We calculated the electron affinity, ionisation energy and minimum direct gap of 7 films with (110) faces. The method was PBE, and the program was SIESTA. The crystal structures were relaxed beforehand with LDA.

| crystal | crystal structure | film | electron affinity (eV) | ionisation energy (eV) | minimum direct gap (eV) |
|---|---|---|---|---|---|
| Cs2NaScF6(110) | Fm-3m | 12.1 Å | 0.99 | 7.40 | 6.41 |
| LuYN2(110) | P4/mmm | 4.7 Å | 2.08 | 2.44 | 0.36 |
| ZnTe(110) | zinc blende | 8.5 Å | 2.67 | 5.06 | 2.39 |
| SiC(110) | zinc blende | 6.1 Å, H-capped | 2.70 | 5.20 | 2.49 |
| ScInN2(110) | P4/mmm | 9.0 Å | 3.37 | 3.63 | 0.73 |
| SiO2(110) | I-4 | 6.2 Å | 4.35 | 7.97 | 3.64 |
| Sb4Te5Se(110) | C2/m | 14.2 Å | 4.41 | 4.62 | 0.24 |

The minimum direct gap generally increases with the ionisation energy. This holds for most, though not necessarily all, of the crystals. The trend does not hold for SiO2(110) and Cs2NaScF6(110). SiO2(110) has a higher ionisation energy than Cs2NaScF6(110) (7.97 eV and 7.40 eV). Its minimum direct gap of 3.64 eV is still smaller than the 6.41 eV of Cs2NaScF6(110). Of all crystals listed, Cs2NaScF6(110) has the largest minimum direct gap (6.41 eV). Sb4Te5Se(110) has the smallest minimum direct gap (0.24 eV).